Below, the table shows the effective electron mass and band gap of 8 crystals that contain gallium, as we calculate them with SCAN in GPAW 26.7.0. For the geometry, we rely on a prior relaxation with PBE. We do not calculate the mean atomic mass. We take it from the formula of each crystal.

```
crystal	structure	electron mass (mₑ)	mean atomic mass (u)	band gap (eV)
Al3GaS6	R3	0.72	34.3	2.189
CaAl2Ga2O7	P-1	0.41	28.8	3.718
AlGa2AsP2	P3m1	0.12	50.5	1.465
AlGa2SbP2	I-4m2	0.10	58.4	0.664
Al2Ga4Sb3P3	Cm	0.09	65.9	0.343
Al2Ga4Sb2AsP3	Cm	0.08	62.0	0.619
Ga3AlAs4	Pm	0.05	67.0	0.674
Ga8As7P	Cm	0.03	69.6	0.611
```

As a rule, the table shows a smaller band gap for crystals whose mean atomic mass is higher. Ga3AlAs4 does not follow this trend. Its mean atomic mass is higher than that of Al2Ga4Sb2AsP3 (67.0 u against 62.0 u), but its band gap is larger (0.674 eV against 0.619 eV).

Some of these crystals exist only on paper, and calculations like these do not reveal whether all of them can be made.